### Computed elastic constant C12, mean nearest-neighbour distance, Young's modulus and maximum zone-centre phonon frequency without LO shift, crystals that contain arsenic

Given: the elastic constant C12, mean nearest-neighbour distance, Young's modulus and maximum zone-centre phonon frequency without LO shift of 17 crystals that contain arsenic, as calculated with GFN1-xTB in tblite 0.8.0.

| crystal | structure | C12 (GPa) | mean nearest-neighbour distance (Å) | Young's modulus (GPa) | max. phonon at Γ, no LO shift (cm⁻¹) |
|---|---|---|---|---|---|
| In4BiAsP2 | R3m | 44.0 | 2.65 | 43 | 318.7 |
| In7As5P2 | R3m | 45.6 | 2.61 | 44 | 340.4 |
| Ga2In3AsN6 | P3m1 | 96.4 | 2.07 | 45 | 540.0 |
| Al2InAsP4 | P3m1 | 82.9 | 2.42 | 52 | 379.9 |
| AlGa3TlAs5 | R3m | 34.6 | 2.50 | 59 | 323.3 |
| Al3In2AsP4 | R3m | 50.5 | 2.42 | 71 | 424.2 |
| Al2Ga6As7N | P3m1 | 50.1 | 2.37 | 72 | 557.6 |
| Al3Ga2As4N | I-4m2 | 37.1 | 2.32 | 72 | 387.2 |
| Ga3AlAs4 | P3m1 | 39.4 | 2.47 | 73 | 329.1 |
| Ga5As4P | I-4m2 | 27.9 | 2.48 | 77 | 313.2 |
| Al4GaAs4P | R3m | 45.3 | 2.41 | 79 | 419.2 |
| Al4As3P | P-43m | 55.5 | 2.39 | 79 | 386.2 |
| Ga4SbAsP2 | I-42m | 49.4 | 2.48 | 81 | 304.3 |
| AlGa7As6N2 | R3 | 51.4 | 2.22 | 85 | 438.2 |
| Ga5As2P3 | R3m | 40.8 | 2.45 | 90 | 335.1 |
| Al5AsP4 | R3m | 45.3 | 2.40 | 92 | 427.7 |
| B4AsP3 | R3m | 72.6 | 1.99 | 314 | 773.7 |

Where the mean nearest-neighbour distance is larger, the maximum zone-centre phonon frequency without LO shift tends to be lower. An exception: Al3In2AsP4 has a larger mean nearest-neighbour distance than Al4As3P (2.42 Å against 2.39 Å), and still its maximum zone-centre phonon frequency without LO shift of 424.2 cm⁻¹ is higher than that of Al4As3P, 386.2 cm⁻¹. At 773.7 cm⁻¹, the maximum zone-centre phonon frequency without LO shift of B4AsP3 is the highest. At 304.3 cm⁻¹, that of Ga4SbAsP2 is the lowest. Some of these crystals exist only on paper, and calculations like these do not show which can be made.